# Point defects in crystals that contain phosphorus: calculated distance to the site's neighbours and change in volume per atom

The table below lists the calculated distance to the site's neighbours and change in volume per atom of 13 point defects in crystals that contain phosphorus. All values were obtained with PBEsol in GPAW.

| crystal | crystal structure | defect | mean distance to neighbours (Å) | change in volume (%) |
|---|---|---|---|---|
| B2PN | P3m1 | 11.1% Ge | 1.97 | 0.52 |
| AlB3P4 | P-4m2 | 25% Se | 2.12 | 4.36 |
| Al4AsP3 | Pm | S-doped, cell of 32 atoms | 2.45 | -0.10 |
| CaZn2P2 | C2/m | 25% Si, +1.5% biaxial strain in the (11-20) plane | 2.46 | -0.14 |
| LiFeP | P4/nmm | 12.5% Sb | 2.47 | 3.50 |
| Al2InP3 | Cm | Hf-doped, cell of 36 atoms | 2.50 | -0.02 |
| NbP | Fdd2 | 10% S, +0.75% biaxial strain in the (110) plane | 2.52 | -0.16 |
| AlP | wurtzite | 25% Sn | 2.62 | 7.74 |
| Nb2AsP | Cm | 16.7% Hf | 2.63 | 2.12 |
| In2AsP | P3m1 | Se-doped, cell of 36 atoms | 2.74 | 1.51 |
| In3AsP2 | P-3m1 | 8.33% Cd | 2.75 | -0.48 |
| AlIn6As5P2 | Cm | 16.7% Pb | 2.76 | 3.18 |
| InP | rock salt | Pb-doped, cell of 32 atoms | 2.82 | 1.04 |

No clear connection between the change in volume per atom and the distance to the site's neighbours emerges from these values. The distance to the site's neighbours ranges from 1.97 Å for B2PN with 11.1% Ge up to 2.82 Å for Pb-doped InP. The mean distance to the site's neighbours is 2.71 Å among the 5 crystals that contain indium and 2.41 Å among the rest.